Films with (010) faces and their calculated electron affinity, minimum direct gap and ionisation energy

The electron affinity, minimum direct gap and ionisation energy of 8 films with (010) faces were calculated with LDA, using GPAW, and are collected in the table. Before these calculations, all structures were relaxed with PBEsol.

| crystal | crystal structure | film | electron affinity (eV) | minimum direct gap (eV) | ionisation energy (eV) |
|---|---|---|---|---|---|
| Sc2AlIn3N6(010) | – | 10 Å, N at the surface | 3.875 | 0.42 | 4.3 |
| GaHO2(010) | Pnma | 6.0 Å | 4.840 | 2.89 | 7.7 |
| Ga2HgSe2(010) | C2/m | 7.5 Å | 4.108 | 0.75 | 4.8 |
| In2SbAs(010) | Cm | 20.1 Å | 4.443 | 0.27 | 4.7 |
| ZnGeN2(010) | Pna2_1 | 9.6 Å | 4.703 | 1.71 | 6.4 |
| Si2GeN4(010) | P2_1/m | 4.5 Å | 5.401 | 0.72 | 6.0 |
| ZnCdO2(010) | Pmc2_1 | 12.0 Å | 5.562 | 0.45 | 6.0 |
| AlIn4As2P3(010) | Cm | 6.2 Å | 4.827 | 0.71 | 5.3 |

- With 5.562 eV, ZnCdO2(010) shows the largest electron affinity of the crystals listed, whereas Sc2AlIn3N6(010) shows the smallest electron affinity, 3.875 eV.
- Crystals with a larger electron affinity tend to have a higher ionisation energy.
- The tendency does not hold for ZnCdO2(010) relative to GaHO2(010): with 5.562 eV against 4.840 eV, ZnCdO2(010) has the larger electron affinity, but its ionisation energy of 6.0 eV is lower than that of GaHO2(010), 7.7 eV.
- A mean electron affinity of 4.382 eV is found for the 3 crystals that contain indium, against 4.923 eV for the rest.